Calculated values of the degree of spin polarisation near the Fermi level and density of states near the Fermi level are presented for 7 crystals that contain hafnium. The calculations were carried out with VASP 6.6.1 at the SCAN level. The calculations employ structures relaxed in advance with PBE. Unlike the other columns, the mean atomic mass is determined by the formula and not by calculation.

```
crystal    structure  degree of spin polarisation (%)  DOS within 0.2 eV of the Fermi level (states/eV per atom)  mean atomic mass (u)
Hf2TiVN4        P2/m                             37.8                                                      0.237                 63.98
HfCoNiSi2      I-4m2                              7.7                                                      0.364                 70.46
Hf3MoSi4          Pm                              5.7                                                      0.369                 92.97
HfVP2           Imm2                             41.2                                                      0.406                 72.84
BaHfFe2O6     P4/mmm                             62.0                                                      0.438                 52.35
HfTiCoSi2      I-4m2                             52.2                                                      0.515                 68.29
HfTiTaO6        Imm2                             99.2                                                      0.520                 55.92
```

Across the table, the degree of spin polarisation near the Fermi level spans from 5.7 % in Hf3MoSi4 up to 99.2 % in HfTiTaO6. In broad terms, the density of states near the Fermi level tends to be higher where the degree of spin polarisation near the Fermi level is higher. Hf2TiVN4 and Hf3MoSi4 run counter to this tendency. The degree of spin polarisation near the Fermi level of Hf2TiVN4 (37.8 %) exceeds that of Hf3MoSi4 (5.7 %), whereas the density of states near the Fermi level of Hf2TiVN4 (0.237 states/eV per atom) is lower than that of Hf3MoSi4 (0.369 states/eV per atom).